The band gaps below were calculated for 9 crystals of space group P-3m1 with TPSS, using Quantum ESPRESSO. All crystal structures had first been relaxed with PBE. The mean atomic mass is derived from the formula alone.

| crystal | mean atomic mass (u) | band gap (eV) |
|---|---|---|
| K2PtC2 | 59.5 | 0.959 |
| Ca2MgF6 | 24.3 | 6.920 |
| NaLiTi4O6 | 26.4 | 0.000 |
| Ba2SrO3 | 68.4 | 2.622 |
| LiTi2O3 | 25.1 | 0.000 |
| Rb2PtC2 | 78.0 | 1.127 |
| Ba2SrZr3O9 | 52.0 | 3.363 |
| Ba2MgF6 | 45.9 | 5.689 |
| Na2PtC2 | 53.0 | 0.306 |

No clear link between band gap and mean atomic mass appears here.